Table 1 lists the band gap, volume per atom and density of 11 crystals of three elements, calculated at the PBE level with ABINIT. Only the mean atomic mass is derived from the formula, not from the calculations.

| crystal | band gap (eV) | mean atomic mass (u) | volume per atom (Å³) | density (g/cm³) |
|---|---|---|---|---|
| Pb2TeSe (P4/mmm) | 0.24 | 155.24 | 32.858 | 7.85 |
| K2SnCl6 (P4/mnc) | 2.63 | 45.51 | 30.346 | 2.49 |
| ZnSn2Te3 (P-3m1) | 0.00 | 114.27 | 29.706 | 6.39 |
| Mg3SbH3 (Pm-3m) | 1.35 | 28.24 | 20.665 | 2.27 |
| ScInN2 (P4/mmm) | 0.39 | 46.95 | 12.335 | 6.32 |
| Al5InN6 (Cm) | 2.54 | 27.81 | 11.472 | 4.03 |
| ScGaN2 (P4/mmm) | 0.00 | 35.67 | 10.784 | 5.49 |
| TaW2N3 (P-6m2) | 0.00 | 98.44 | 10.537 | 15.51 |
| AlInO3 (R3c) | 2.31 | 37.96 | 10.530 | 5.99 |
| ZnSiN2 (P-6m2) | 0.00 | 30.37 | 10.348 | 4.87 |
| Ti4CN3 (P4/mmm) | 0.00 | 30.69 | 9.728 | 5.24 |

With few exceptions, the mean atomic mass is higher where the density is higher. One departure from this trend involves Ti4CN3 and K2SnCl6: although the density of Ti4CN3 is higher (5.24 g/cm³ versus 2.49 g/cm³), its mean atomic mass, 30.69 u, is lower than that of K2SnCl6, 45.51 u.

Although its atoms are heavier, K2SnCl6 is the less dense of the two because they take up more room: 30.346 Å³ per atom against 9.728 Å³ for Ti4CN3. Since density is mean atomic mass over volume per atom, the larger volume outweighs the higher mass. TaW2N3 shows the highest density in the set, 15.51 g/cm³, and Mg3SbH3 the lowest, 2.27 g/cm³.